I have now computed net spin moments per atom for 13 crystals that contain iron with r2SCAN, running VASP, and the results are collected in the following table. Before these calculations, the structures had been relaxed with PBE+U. Mean atomic masses follow from the formulas alone. They are not output of the calculations.

| crystal | structure | net moment per atom (μB) | mean atomic mass (u) |
|---|---|---|---|
| Li2FeF4 | P4_122 | 0.571 | 20.8 |
| VFeF6 | P4_2/mcm | 0.375 | 27.6 |
| KFe11O17 | R3m | 0.172 | 31.9 |
| FeCu2F4 | P4_122 | 0.000 | 37.0 |
| Cs2Li4Fe2O5 | P2_1/c | 0.000 | 37.3 |
| SrFeGe2O6 | C2/c | 0.401 | 38.5 |
| Y4TiFe2O10 | I4/mmm | 0.000 | 39.7 |
| InFeAgF6 | P321 | 0.446 | 43.6 |
| RbFeSnO4 | P31c | 0.000 | 46.3 |
| RbTlFeF6 | Imma | 0.000 | 51.1 |
| Fe2IrSbO6 | Cmc2_1 | 0.853 | 52.2 |
| Sr3FeIr2O9 | Cmcm | 0.000 | 56.5 |
| Tl14Fe2O9 | P3 | 0.393 | 124.7 |

In this table, the mean atomic mass and the net spin moment per atom show no clear connection.